### Computed values of linear thermal expansion coefficient at 300 K, volume per atom and heat capacity at 300 K for crystals of space group Pm-3n

Using PET-OMAD-S in UPET, the linear thermal expansion coefficient at 300 K, volume per atom and heat capacity at 300 K were calculated for 10 crystals of space group Pm-3n, and these values make up the table below.

\begin{tabular}{lrrr}
\hline
crystal & linear thermal expansion at 300 K (×10⁻⁶/K) & volume per atom (Å³) & isobaric heat capacity at 300 K (J/(K·mol of atoms)) \\
\hline
Nb3Os & 5.06 & 16.75 & 24 \\
Ta3Au & 8.04 & 17.34 & 25 \\
V3Sn & 10.11 & 14.69 & 24 \\
V3Au & 8.75 & 13.87 & 24 \\
V3Ge & 10.24 & 13.00 & 23 \\
Nb3Sb & 8.02 & 17.98 & 24 \\
Hf3Ge & 9.36 & 19.44 & 25 \\
Al3Pt & 19.26 & 15.07 & 24 \\
Ta3Sb & 7.80 & 17.98 & 24 \\
V3Sb & 8.75 & 14.45 & 23 \\
\hline
\end{tabular}

Of all the crystals in the table, Hf3Ge has the largest volume per atom at 19.44 Å³, while V3Ge has the smallest volume per atom at 13.00 Å³. In most cases, the crystals with a larger volume per atom are also the ones whose heat capacity at 300 K is higher, so the two properties tend to rise together. One exception can be seen when comparing Nb3Sb with Ta3Au. Although Nb3Sb has the larger volume per atom (17.98 Å³ against 17.34 Å³), its heat capacity at 300 K of 24 J/(K·mol of atoms) is lower than that of Ta3Au, which is 25 J/(K·mol of atoms). Taking only the 4 crystals that contain vanadium, the mean volume per atom is 14.00 Å³, while for the remaining crystals it is 17.43 Å³.